Computed bulk modulus and band gap across crystals of space group Cm that contain carbon

This table gathers calculated values of bulk modulus and band gap for 9 crystals of space group Cm that contain carbon. The calculations used PBE and were run in the unnamed code.

```
crystal     bulk modulus (GPa)  band gap (eV)
Ge3C                     81.95           0.00
Si5Sn2C                  79.42           0.00
Si10SnC                  88.05           0.00
Si6Ge2SnC3              100.63           0.00
Ag4GeCS6                 18.67           0.63
Si2SnC3                 174.92           0.94
Si2GeSn3C6              151.94           1.08
SiGe2Sn3C6              146.17           1.18
Li4GeCS6                 25.33           1.26
```

No clear trend links the bulk modulus to the band gap within this table.

PBE usually gives band gaps below the measured ones.